Calculated densities of states near the Fermi level for 13 crystals of space group P3m1 are tabulated here. Method: rev-vdW-DF2, program: VASP. Mean atomic mass comes from the formula alone, not from the calculations.

```
crystal     mean atomic mass (u)  DOS within 0.2 eV of the Fermi level (states/eV per atom)
HfNbTe3S                  114.38                                                      0.643
TiWTe2S2                   91.84                                                      0.487
VPt2Te3Se3                117.87                                                      0.459
GePb2C                    124.76                                                      0.452
NbPtSe2S2                  85.01                                                      0.431
ZrSnTe4                   120.06                                                      0.425
Al2CuGeSe5                 65.00                                                      0.387
VWTe3Se                   116.09                                                      0.340
Hf2TaSe4S2                101.99                                                      0.327
AlBSbN                     43.39                                                      0.259
Si5GeC4                    26.11                                                      0.196
Si3Ge2SnC2                 46.53                                                      0.187
InB2PN2                    32.57                                                      0.131
```

The density of states near the Fermi level is highest for HfNbTe3S and lowest for InB2PN2, at 0.643 states/eV per atom and 0.131 states/eV per atom. Where the density of states near the Fermi level is higher, the mean atomic mass is higher in most cases.

Not every pair follows this. For TiWTe2S2 the density of states near the Fermi level is 0.487 states/eV per atom, for ZrSnTe4 it is 0.425 states/eV per atom, yet the mean atomic mass of TiWTe2S2, at 91.84 u, is lower than the 120.06 u of ZrSnTe4. The mean density of states near the Fermi level is 0.471 states/eV per atom among the 5 crystals that contain tellurium and 0.296 states/eV per atom among the rest.

Calculations like these leave open whether each crystal can be made. A few have never existed outside of paper.